## The density of states near the Fermi level and maximum atomic spin moment of films with (100) faces, as calculated

Here are 12 films with (100) faces with their density of states near the Fermi level and maximum atomic spin moment, calculated with PBEsol using GPAW with local orbitals.

| crystal | crystal structure | film | DOS within 0.2 eV of the Fermi level (states/eV per atom) | max. spin moment of an atom (μB) |
|---|---|---|---|---|
| CuSnO2(100) | I4mm | 3.8 Å | 0.22 | 0.0 |
| CoRuSi2(100) | P2_1 | 9.1 Å | 0.48 | 0.0 |
| TiRuO4(100) | Cmmm | 6.5 Å | 0.69 | 0.0 |
| TiVSiGe(100) | – | 7 Å, V at the surface | 0.77 | 1.0 |
| CoCu(100) | P4/nmm | 7.1 Å | 0.87 | 1.7 |
| CoCu4(100) | C2/m | 3.7 Å | 0.88 | 1.7 |
| CaFe2AsP(100) | I4mm | 3.9 Å | 0.99 | 1.7 |
| FeCo(100) | Cmmm | 6.9 Å | 1.07 | 2.8 |
| FeCo4(100) | C2/m | 3.6 Å | 1.15 | 2.6 |
| InCo2Sb(100) | P2_1 | 4.9 Å | 1.17 | 1.3 |
| CaMnSn(100) | P4/nmm | 4.4 Å | 1.19 | 3.5 |
| AlCo2Pt(100) | I4/mmm | 7.3 Å | 1.23 | 1.5 |

Of all the crystals here, AlCo2Pt(100) has the highest density of states near the Fermi level (1.23 states/eV per atom) and CuSnO2(100) the lowest (0.22 states/eV per atom). There is a tendency for a higher density of states near the Fermi level to come with a larger maximum atomic spin moment. Against this, AlCo2Pt(100) has a higher density of states near the Fermi level than FeCo(100) (1.23 states/eV per atom against 1.07 states/eV per atom), while its maximum atomic spin moment is smaller: 1.5 μB against 2.8 μB. InCo2Sb(100) and CoCu(100) are another exception: InCo2Sb(100) has the higher density of states near the Fermi level (1.17 states/eV per atom against 0.87 states/eV per atom), yet its maximum atomic spin moment is smaller than that of CoCu(100) (1.3 μB against 1.7 μB). On average, the density of states near the Fermi level is 0.66 states/eV per atom for the 3 crystals that contain copper and 0.97 states/eV per atom for the others. With 1.17 states/eV per atom for InCo2Sb(100) and 1.19 states/eV per atom for CaMnSn(100), the density of states near the Fermi level is close, but the maximum atomic spin moment comes out at 1.3 μB and 3.5 μB respectively.